I ran PBE+D3(BJ) calculations in VASP 6.6.1 for 9 crystals of space group P4mm that contain antimony, and the table gives their lattice parameter a, density and formation energy. Mean atomic masses are taken from the formulas and are not calculated results.

```
crystal    a (Å)  density (g/cm³)  mean atomic mass (u)  formation energy (eV/atom)
LiSbO2      3.80             4.81                    40                       −1.59
LiNbSb2O6   3.88             5.06                    44                       −1.74
Al2BiSb     4.26             6.00                    96                        0.09
Zn2HgSbP    3.81             6.88                    97                        0.16
In2SbAs     4.71             6.92                   107                        0.02
AgSbO2      3.79             7.40                    65                       −0.70
Ga2BiSb     4.62             7.86                   118                        0.02
TlSbO2      3.80             7.97                    90                       −1.07
AuSbSe2     5.11             8.19                   119                        0.02
```

The lattice parameter a is largest for AuSbSe2 (5.11 Å) and smallest for AgSbO2 (3.79 Å). Where the lattice parameter a is larger, the mean atomic mass is mostly higher too. LiNbSb2O6 does not follow this: its lattice parameter a is larger than that of TlSbO2 (3.88 Å against 3.80 Å), yet its mean atomic mass is lower (44 u against 90 u). Although LiSbO2 and Zn2HgSbP match closely in lattice parameter a (3.80 Å against 3.81 Å), their mean atomic mass is clearly different (40 u against 97 u).